Fermi velocity and density of states near the Fermi level of crystals of two elements from calculation

The Fermi velocity and density of states near the Fermi level in this table belong to 6 crystals of two elements and result from calculations with PBEsol in GPAW 26.7.0. The crystal structures were relaxed with PBE before these calculations. The column with the mean atomic mass follows from the formula and does not depend on the calculations.

```
crystal  structure  mean atomic mass (u)  mean Fermi velocity (×10⁵ m/s)  DOS within 0.2 eV of the Fermi level (states/eV per atom)
CoCu2     fluorite                 62.01                             1.6                                                       1.73
NbMo          Cmmm                 94.43                             7.5                                                       0.64
Co2Au       I4/mmm                104.95                             3.4                                                       0.88
PtAs2        P-3m1                114.97                             9.8                                                       0.46
WMo2        I4/mmm                125.25                             6.9                                                       0.58
HfTa          Cmmm                179.72                             4.0                                                       1.69
```

Sort the table by density of states near the Fermi level, and the Fermi velocity mostly decreases along it. NbMo does not fit this tendency: its density of states near the Fermi level is higher than that of WMo2 (0.64 states/eV per atom against 0.58 states/eV per atom), yet its Fermi velocity is higher, 7.5 ×10⁵ m/s against 6.9 ×10⁵ m/s.